### Calculated formation energy and elastic constant C33 of crystals of space group I-4

The table covers 13 crystals of space group I-4. Their formation energy and elastic constant C33 were obtained from calculations with PET-OMat-S in UPET.

<table>
<tr><th>crystal</th><th>formation energy (eV/atom)</th><th>C33 (GPa)</th></tr>
<tr><td>HfC5N8</td><td>0.23</td><td>421.80</td></tr>
<tr><td>Si4GeC5</td><td>-0.14</td><td>360.53</td></tr>
<tr><td>ZnSi2GeN4</td><td>-0.48</td><td>196.22</td></tr>
<tr><td>Hf5SiN8</td><td>-1.45</td><td>186.80</td></tr>
<tr><td>Cu2SiSnP4</td><td>-0.08</td><td>106.49</td></tr>
<tr><td>ZnCu2GeSe4</td><td>-0.36</td><td>83.83</td></tr>
<tr><td>Cu2HgSiSe4</td><td>-0.26</td><td>75.50</td></tr>
<tr><td>MgZnCd2S4</td><td>-0.88</td><td>73.74</td></tr>
<tr><td>ZnAu2GeTe4</td><td>-0.16</td><td>56.41</td></tr>
<tr><td>AgGe2BiP4</td><td>0.10</td><td>53.75</td></tr>
<tr><td>MgSi2GeP4</td><td>-0.16</td><td>52.27</td></tr>
<tr><td>ZnSi2GeP4</td><td>-0.07</td><td>50.80</td></tr>
<tr><td>Na2BeSnS4</td><td>-0.90</td><td>32.06</td></tr>
</table>

- There is no clear relation between elastic constant C33 and formation energy in this table.
- Splitting the table into the 4 crystals that contain phosphorus and the rest gives mean formation energies of -0.05 eV/atom and -0.49 eV/atom.
- The highest formation energy belongs to HfC5N8 and the lowest formation energy to Hf5SiN8.